Calculated outward shift of the neighbours, defect formation energy and maximum shift of a host atom of tantalum vacancies

Calculated values of the outward shift of the neighbours, defect formation energy and maximum shift of a host atom are given below for 10 tantalum vacancies. They were obtained with PBEsol, using VASP.

| crystal | crystal structure | defect | mean outward shift of neighbours (Å) | defect formation energy (eV) | max. shift of a host atom (Å) |
|---|---|---|---|---|---|
| Ta2Cd2O7 | Fd-3m | Ta vacancy, cell of 43 atoms | 0.411 | 17.813 | 0.79 |
| Cs2TaBr6 | Fm-3m | Ta vacancy, cell of 35 atoms | 0.406 | 3.547 | 0.41 |
| HfTaNbN3 | P2_1/m | Ta vacancy, cell of 23 atoms | 0.070 | 0.590 | 0.25 |
| Ta3SiC4 | P-43m | Ta vacancy, cell of 31 atoms | 0.204 | 3.938 | 0.21 |
| TaSi2 | P6_422 | Ta vacancy, cell of 26 atoms | -0.073 | 3.593 | 0.17 |
| TaC | P6_3mc | Ta vacancy (site 1 of 3), cell of 35 atoms | 0.127 | 4.483 | 0.14 |
| Hf2TaNbC4 | P2/m | Ta vacancy, cell of 31 atoms | 0.075 | 6.859 | 0.09 |
| TaB | Cmcm | Ta vacancy, cell of 27 atoms | -0.004 | 5.025 | 0.07 |
| Ta3Al5 | P4/mmm | Ta vacancy (site 1 of 3), cell of 31 atoms | -0.021 | 2.174 | 0.07 |
| HfTaC2 | R-3m | Ta vacancy, cell of 31 atoms | 0.055 | 6.153 | 0.06 |

Of all entries, the outward shift of the neighbours of the Ta vacancy in Ta2Cd2O7 is the largest, with 0.411 Å. The outward shift of the neighbours of the Ta vacancy in TaSi2 is the smallest, with -0.073 Å. The maximum shift of a host atom tends to be larger where the outward shift of the neighbours is larger. An exception is provided by the Ta vacancy in HfTaC2 and the Ta vacancy in TaSi2. The outward shift of the neighbours is larger for the Ta vacancy in HfTaC2, at 0.055 Å compared with -0.073 Å, yet the maximum shift of a host atom of the Ta vacancy in HfTaC2 is smaller, at 0.06 Å compared with 0.17 Å. The Ta vacancy in TaC and the Ta vacancy in HfTaNbN3 constitute a further case in which the tendency is not obeyed. Despite the larger outward shift of the neighbours of the Ta vacancy in TaC (0.127 Å, as against 0.070 Å), the maximum shift of a host atom calculated for the Ta vacancy in TaC, 0.14 Å, is smaller than the 0.25 Å of the Ta vacancy in HfTaNbN3. For the Ta vacancy in Ta2Cd2O7 and the Ta vacancy in Cs2TaBr6 the outward shift of the neighbours is practically the same, 0.411 Å against 0.406 Å. The maximum shift of a host atom, however, is 0.79 Å in the one case and 0.41 Å in the other.